For 13 crystals that contain oxygen, the table gives the band gap and volume per atom as calculated with HSE06. The calculations were run in the unnamed plane-wave code. The mean atomic mass follows from the formula of each crystal, so it is known before any calculation is run.

| crystal | structure | mean atomic mass (u) | band gap (eV) | volume per atom (Å³) |
|---|---|---|---|---|
| CuO | Cc | 39.8 | 0.00 | 10.2 |
| CuO | C2/c | 39.8 | 0.00 | 10.1 |
| SiO2 | P3_121 | 20.0 | 7.81 | 12.6 |
| BaZrO3 | cubic perovskite | 55.3 | 4.72 | 14.7 |
| Al2O3 | R3m | 20.4 | 6.06 | 9.0 |
| Gd2O3 | P-3m1 | 72.5 | 5.24 | 14.2 |
| MgO | P6_3/mmc | 20.2 | 5.05 | 11.0 |
| SiO2 | P6_422 | 20.0 | 7.51 | 13.7 |
| PbO | P4/nmm | 111.6 | 1.99 | 20.2 |
| SiO2 | P4_32_12 | 20.0 | 7.52 | 14.2 |
| MgO | wurtzite | 20.2 | 5.16 | 11.8 |
| CaO | zinc blende | 28.0 | 4.73 | 17.7 |
| HfO2 | P2_1/c | 70.2 | 5.69 | 11.5 |

There is no clear connection here between the volume per atom and the mean atomic mass. At 20.2 Å³, the volume per atom of PbO is the largest in this set, while Al2O3 has the smallest volume per atom, 9.0 Å³.